I calculated the work function, density of states near the Fermi level and surface energy of 11 films with (111) faces with PBEsol, using GPAW 26.7.0, and put the results in the table below.

| crystal | crystal structure | film | work function (eV) | DOS within 0.2 eV of the Fermi level (states/eV per atom) | surface energy (J/m²) |
|---|---|---|---|---|---|
| AgW3(111) | Cu3Au type | 4.6 Å | 4.877 | 1.37 | 2.6 |
| Ta(111) | bcc | 10.4 Å | 3.950 | 1.09 | 3.0 |
| Co(111) | fcc | 8.0 Å | 5.173 | 0.76 | 2.4 |
| RuGe2(111) | fluorite | 6.8 Å | 4.685 | 0.59 | 0.8 |
| ScAl3(111) | Cu3Au type | 7.1 Å | 4.278 | 0.57 | 1.4 |
| LaIn3(111) | Cu3Au type | 10.9 Å | 3.579 | 0.54 | 0.8 |
| Sn(111) | fcc | 13.7 Å | 3.906 | 0.52 | 0.4 |
| Al(111) | fcc | 11.6 Å | 4.182 | 0.43 | 1.0 |
| Rb2SbBr6(111) | Fm-3m | 6.1 Å | 5.395 | 0.33 | 0.1 |
| Cu(111) | fcc | 12.4 Å | 4.997 | 0.31 | 1.6 |
| Au(111) | bcc | 9.4 Å | 4.723 | 0.25 | 1.7 |

In this set, the surface energy and the work function don't seem to be connected in any obvious way. I get the largest work function for Rb2SbBr6(111), 5.395 eV, and the smallest work function for LaIn3(111), 3.579 eV.